## Band gap, ionisation energy and electron affinity of films that contain oxygen

The table lists band gap, ionisation energy and electron affinity for 6 films that contain oxygen, calculated with rVV10 in VASP 6.6.1. Geometry relaxation was done separately, with r2SCAN.

| crystal | crystal structure | film | band gap (eV) | ionisation energy (eV) | electron affinity (eV) |
|---|---|---|---|---|---|
| SrSO3(010) | P2_1/m | 10.5 Å | 4.00 | 5.9 | 1.935 |
| ThGeO4(110) | I4_1/amd | 12.8 Å | 3.37 | 7.2 | 3.795 |
| HfTiO4(010) | P2_12_12 | 10.1 Å | 2.78 | 6.9 | 4.086 |
| LiInO2(110) | I4_1/amd | 9.2 Å | 1.51 | 5.6 | 4.097 |
| Ba2SnPbO6(100) | I4/m | 5.9 Å | 1.03 | 5.3 | 4.312 |
| In2O3(0001) | R-3c | 12.1 Å | 1.19 | 6.3 | 5.137 |

The electron affinity ranges from 1.935 eV for SrSO3(010) to 5.137 eV for In2O3(0001). The electron affinity and the band gap tend to move in opposite directions across the table. Counterexample: In2O3(0001), electron affinity 5.137 eV, band gap 1.19 eV, against Ba2SnPbO6(100), electron affinity 4.312 eV, band gap 1.03 eV. The electron affinity is larger for In2O3(0001), the band gap larger.